**Calculated outward shift of the neighbours and defect formation energy of point defects in crystals that contain barium**

For 16 point defects in crystals that contain barium, the outward shift of the neighbours and defect formation energy were calculated with MACE-MPA-0, using MACE 0.3.16, and are given below.

| crystal | crystal structure | defect | mean outward shift of neighbours (Å) | defect formation energy (eV) |
|---|---|---|---|---|
| Ba2TaAlO6 | P4/mmm | Ta vacancy, cell of 39 atoms | 0.250 | 13.744 |
| BaTi2PbO6 | Imm2 | Ti vacancy, cell of 29 atoms | 0.277 | 12.237 |
| Ba3Sn2PbO9 | P-3m1 | Sn vacancy, cell of 29 atoms | 0.136 | 9.657 |
| BaTiO3 | P4mm | Ba vacancy, cell of 29 atoms | 0.059 | 8.235 |
| BaZrO3 | cubic perovskite | Ba vacancy, cell of 39 atoms | 0.134 | 7.255 |
| Ba2ScTaO6 | Amm2 | O vacancy (next to 1 Ta), cell of 29 atoms | 0.021 | 6.104 |
| Ba3MgTaNbO9 | P3m1 | O vacancy (next to 1 Mg and 1 Ta), cell of 29 atoms | 0.162 | 5.960 |
| Ba2SrTi3O9 | Pmm2 | O vacancy (site 1 of 6), cell of 29 atoms | 0.112 | 5.057 |
| BaGa4Se7 | Pc | Ga vacancy (site 1 of 4), cell of 23 atoms | −0.345 | 2.574 |
| Ba2LaNbO6 | C2/m | Nb-on-La antisite, cell of 40 atoms | −0.286 | 2.549 |
| Ba2ZrNbO6 | Fm-3m | Ba vacancy, cell of 29 atoms | 0.056 | 1.899 |
| BaLi2Si | Pmmn | Ba vacancy, cell of 31 atoms | −0.028 | 1.872 |
| Ba2Hg3Pd7O14 | C2/m | O vacancy (site 5 of 5), cell of 25 atoms | −0.252 | 1.811 |
| Ba4Mg2In2Si3Ge | Fmm2 | In vacancy, cell of 23 atoms | 0.063 | 1.351 |
| BaSi2 | Pnma | Si vacancy (site 3 of 3), cell of 23 atoms | −0.075 | 0.268 |
| BaSrPt2As2 | P-3m1 | Ba-on-Sr antisite, cell of 24 atoms | 0.034 | 0.236 |

Where the defect formation energy was higher, the outward shift of the neighbours was usually larger too. The Ga vacancy in BaGa4Se7 and the Ba-on-Sr antisite in BaSrPt2As2 went against this. With a defect formation energy of 2.574 eV, the Ga vacancy in BaGa4Se7 exceeded the Ba-on-Sr antisite in BaSrPt2As2, at 0.236 eV, yet the outward shift of the neighbours of the Ga vacancy in BaGa4Se7 was −0.345 Å and thus smaller than the 0.034 Å of the Ba-on-Sr antisite in BaSrPt2As2. No crystal in the table had a defect formation energy above that of the Ta vacancy in Ba2TaAlO6, which was 13.744 eV, or below that of the Ba-on-Sr antisite in BaSrPt2As2, which was 0.236 eV.

All defects were taken as neutral, with energies referred to atoms exchanged with the pure elements.